Here we collect 21 crystals of four elements. For each, the minimum optical phonon frequency, transverse speed of sound and volume per atom were calculated with PET-OMAD-S, using UPET.

| crystal | min. optical phonon at Γ (cm⁻¹) | transverse speed of sound (km/s) | volume per atom (Å³) |
|---|---|---|---|
| Mg4TeSe2S (Amm2) | 36 | 1.919 | 26.8 |
| MgHg3Se2S2 (P3m1) | 16 | 1.340 | 26.4 |
| WMoAs2P2 (Cm) | 148 | 3.413 | 15.6 |
| La2Al4Cu3Ag3 (Amm2) | 64 | 2.428 | 18.0 |
| Ba2YNbO6 (Fm-3m) | −91 | 3.544 | 14.9 |
| Mg2Zn2CdTe5 (I-4m2) | 33 | 1.778 | 31.3 |
| HfTaMoC3 (Imm2) | 75 | 3.269 | 11.1 |
| Nb2VCN2 (I4mm) | 122 | 4.485 | 10.1 |
| BeCd3TeSe3 (P3m1) | 28 | 1.792 | 26.6 |
| Zn3Cd2Te3Se2 (R3m) | 26 | 1.826 | 28.1 |
| BaSrPI (R3m) | 56 | 1.885 | 36.0 |
| TiTaNbN3 (Amm2) | 149 | 4.397 | 10.3 |
| ZrHfAlN3 (I4mm) | 80 | 4.338 | 10.7 |
| Ba3Zr2Te3S4 (I4mm) | 22 | 1.830 | 30.8 |
| Si3GeSnC3 (Cm) | 114 | 4.402 | 13.8 |
| HfVWC3 (P3m1) | 101 | 3.843 | 10.3 |
| Zr2HfNbN4 (P-6m2) | 99 | 3.887 | 11.3 |
| AlTlAsP (Pmm2) | 59 | 2.230 | 24.8 |
| Y2ScAlN4 (R3m) | 115 | 4.652 | 12.0 |
| ZnCd4Se2S3 (Imm2) | 35 | 1.903 | 24.7 |
| HfTi2VSi8 (Pm) | 132 | 4.153 | 14.1 |

Crystals with a higher minimum optical phonon frequency mostly have a higher transverse speed of sound as well, although this is a tendency rather than a strict rule. Compare BaSrPI with Ba2YNbO6. Although the minimum optical phonon frequency of BaSrPI (56 cm⁻¹) is higher than that of Ba2YNbO6 (−91 cm⁻¹), the transverse speed of sound of BaSrPI (1.885 km/s) is lower than that of Ba2YNbO6 (3.544 km/s). The minimum optical phonon frequency ranges from −91 cm⁻¹ for Ba2YNbO6 up to 149 cm⁻¹ for TiTaNbN3. For the 3 crystals that contain barium, the mean minimum optical phonon frequency comes to −4 cm⁻¹. The remaining crystals average 80 cm⁻¹. The negative values in the phonon table should not be read literally. They represent imaginary frequencies, which signal that this form of the structure is not stable.